Computed elastic constant C13, elastic constant C11 and Young's modulus of crystals that contain nickel

Tabulated are calculated elastic constant C13, elastic constant C11 and Young's modulus (MACE-MPA-0, MACE) for 7 crystals that contain nickel.

| crystal | structure | C13 (GPa) | C11 (GPa) | Young's modulus (GPa) |
|---|---|---|---|---|
| NiPtRu2 | P4mm | 166 | 443 | 320.43 |
| Ni3Pd3Sb2 | I-4m2 | 122 | 190 | 117.57 |
| MnFe2Ni | P4/mmm | 115 | 307 | 234.25 |
| NiP4C3 | I-42m | 102 | 161 | 76.91 |
| Ni3AuSn2 | P-3m1 | 93 | 203 | 87.45 |
| LaNi4Au | P-6m2 | 91 | 168 | 126.49 |
| InCoNi | P3m1 | 86 | 144 | 90.69 |

- Extremes of Young's modulus: NiPtRu2 at 320.43 GPa and NiP4C3 at 76.91 GPa.
- Where the Young's modulus is higher, the elastic constant C11 is usually higher too.
- An exception is LaNi4Au: its Young's modulus is higher than that of Ni3AuSn2 (126.49 GPa against 87.45 GPa), yet its elastic constant C11 is lower (168 GPa against 203 GPa).